This table collects the maximum gap near the Fermi level, change in volume per atom and distance to the site's neighbours of 10 point defects in crystals that contain gallium. The values come from r2SCAN+D3(BJ) calculations carried out in the unnamed plane-wave code.

```
crystal      crystal structure                      defect  max. gap near the Fermi level (eV)  change in volume (%)  mean distance to neighbours (Å)
Ga2In2TeSe3                R3m  As-doped, cell of 32 atoms                                0.40                  −1.2                           2.4447
GaIn2Se3                    P1  Ge-doped, cell of 36 atoms                                0.60                   0.3                           2.5821
GaCd2AgTe4               I-42m  Ge-doped, cell of 32 atoms                                0.41                   0.9                           2.7341
Ga3Se2S                   P3m1  Bi-doped, cell of 36 atoms                                1.16                   2.0                           2.6454
GaIn3TeSe3                P3m1                    8.33% Si                                0.40                  −0.7                           2.4210
Al7GaP8                     Pm  As-doped, cell of 32 atoms                                2.07                   0.7                           2.4273
Ga2AgAsSe2               I-4m2  Zn-doped, cell of 30 atoms                                0.50                  −0.4                           2.4361
ZnGa2S4                  P-42m  Cd-doped, cell of 28 atoms                                2.53                   2.2                           2.4931
GaP                   wurtzite  Al-doped, cell of 48 atoms                                1.76                   0.1                           2.3543
Ga3InTe2Se2               P3m1                    11.1% Sn                                0.74                   0.1                           2.6745
```

The change in volume per atom and the maximum gap near the Fermi level broadly increase together across the table. Ge-doped GaCd2AgTe4 and Al-doped GaP depart from this. Ge-doped GaCd2AgTe4 has the larger change in volume per atom (0.9 % against 0.1 %), yet its maximum gap near the Fermi level is smaller (0.41 eV against 1.76 eV). The 4 crystals that contain indium have a mean change in volume per atom of −0.4 %, against 0.9 % for the others.